This table gives the volume per atom, degree of spin polarisation near the Fermi level, density and density of states near the Fermi level of 11 crystals that contain chlorine as calculated with PBEsol in VASP.

| crystal | structure | volume per atom (Å³) | degree of spin polarisation (%) | density (g/cm³) | DOS within 0.2 eV of the Fermi level (states/eV per atom) |
|---|---|---|---|---|---|
| FeAgAsCl | R3m | 16.765 | 75.9 | 6.8 | 0.55 |
| Ce2MnN2Cl2 | I4/mmm | 16.031 | 59.2 | 6.4 | 1.47 |
| Cr2SbCl | R-3m | 20.127 | 72.5 | 5.4 | 0.34 |
| SmLuCl6 | P-6 | 23.095 | 100.0 | 4.8 | 1.07 |
| Mn2NClF2 | Pmmm | 12.298 | 40.8 | 4.4 | 0.53 |
| Cs2DyCuCl6 | Fm-3m | 26.968 | 99.9 | 4.3 | 0.77 |
| CsTiICl2 | P4/mmm | 29.237 | 100.0 | 4.3 | 0.75 |
| Mn3NCl3 | Pm-3m | 16.082 | 0.6 | 4.2 | 0.34 |
| TiClF | P6_3/mmc | 19.186 | 53.5 | 3.0 | 0.70 |
| K2MoCl6 | Fm-3m | 25.549 | 100.0 | 2.8 | 0.55 |
| NaMnCl4 | Cmmm | 23.085 | 100.0 | 2.6 | 0.25 |

Averaged over the 3 crystals that contain nitrogen, the degree of spin polarisation near the Fermi level is 33.5 %, and over the remaining ones it is 87.7 %. As a rule, where the degree of spin polarisation near the Fermi level is higher, the volume per atom is larger too. Compare NaMnCl4 with Cs2DyCuCl6: although NaMnCl4 has the higher degree of spin polarisation near the Fermi level, 100.0 % as opposed to 99.9 %, its volume per atom (23.085 Å³) is smaller than that of Cs2DyCuCl6 (26.968 Å³).